Computed volume per atom and density of crystals of space group Pm-3n

Listed here are 8 crystals of space group Pm-3n with their volume per atom and density. These are calculated values, obtained with SevenNet-l3i5 in SevenNet, not measurements. The mean atomic mass listed here follows from the formula alone and is not an output of the calculations.

| crystal | volume per atom (Å³) | density (g/cm³) | mean atomic mass (u) |
|---|---|---|---|
| W | 16.46 | 18.542 | 183.8 |
| ReW3 | 16.11 | 19.006 | 184.4 |
| V3As | 13.26 | 7.128 | 56.9 |
| Cr3Ge | 12.07 | 7.863 | 57.2 |
| Cr3Rh | 12.45 | 8.631 | 64.7 |
| Nb3Au | 18.16 | 10.871 | 118.9 |
| Ti3Pt | 16.04 | 8.764 | 84.7 |
| VGa3 | 15.88 | 6.799 | 65.0 |

The mean atomic mass and the volume per atom tend to go together here. Where the mean atomic mass is higher, the volume per atom is mostly larger as well. One exception is ReW3. Its mean atomic mass is higher than that of Nb3Au (184.4 u against 118.9 u), yet its volume per atom is smaller (16.11 Å³ against 18.16 Å³). Cr3Rh and VGa3 have nearly the same mean atomic mass (64.7 u and 65.0 u), but clearly different volumes per atom: 12.45 Å³ and 15.88 Å³. Among these crystals the volume per atom is largest for Nb3Au and smallest for Cr3Ge, with values of 18.16 Å³ and 12.07 Å³.